**Maximum atomic spin moment and gap between filled and empty levels in point defects in crystals that contain silicon**

The table lists the maximum atomic spin moment and gap between filled and empty levels of 18 point defects in crystals that contain silicon. All values were calculated with LAK in VASP. The geometries come from an earlier relaxation with r2SCAN.

```
crystal,crystal structure,defect,max. spin moment of an atom (μB),gap between filled and empty levels (eV)
SiN2,Pa-3,"As-doped, cell of 24 atoms",0.248,0.0
Ti5SiN8,I-4,"Ti vacancy (site 1 of 2), cell of 27 atoms",0.496,0.2
Si5GeN8,Pm,"Si vacancy (site 2 of 5), cell of 27 atoms",0.752,0.0
ScInSi2O7,C2,"Sc interstitial, cell of 34 atoms",0.449,1.0
TiSiC2,P3m1,"Sb-doped, cell of 32 atoms",0.107,0.0
Al2SiO5,P-1,"Si vacancy (site 1 of 2), cell of 31 atoms",0.757,1.5
SiS2,I-42d,"Sb-doped, cell of 24 atoms",0.134,0.3
Ge2SiN4,I-42d,"In-doped, cell of 28 atoms",0.092,0.0
TiSiO4,F-43m,"Al-doped, cell of 24 atoms",0.125,0.0
SiGeO4,P-42_1m,"Si vacancy, cell of 23 atoms",0.591,0.0
Si11Ge3,Cm,"Ge vacancy (site 3 of 3), cell of 55 atoms",0.000,0.3
Mg2SiSnO6,R3,"Ga-doped, cell of 40 atoms",0.114,0.0
Hf2Si3C5,R3m,"Ta-doped, cell of 30 atoms",0.170,0.0
AlAgSiO4,I-4,"Sn-doped, cell of 35 atoms",0.207,0.0
SiC,zinc blende,12.5% V,1.003,0.0
Si7Ge,Pm,"Ge vacancy, cell of 31 atoms",0.250,0.0
TiSi2GeO8,Immm,"P-doped, cell of 36 atoms",0.398,0.4
HfSiC2,P3m1,"As-doped, cell of 32 atoms",0.155,0.3
```

SiC with 12.5% V has the largest maximum atomic spin moment in the table, 1.003 μB. The Ge vacancy in Si11Ge3 has the smallest, 0.000 μB. The maximum atomic spin moment and the gap between filled and empty levels appear unrelated in this table. The Si vacancy in Si5GeN8 and the Si vacancy in Al2SiO5 match closely in maximum atomic spin moment (0.752 μB, 0.757 μB). Yet the gap between filled and empty levels of the Si vacancy in Si5GeN8 is 0.0 eV, while that of the Si vacancy in Al2SiO5 is 1.5 eV.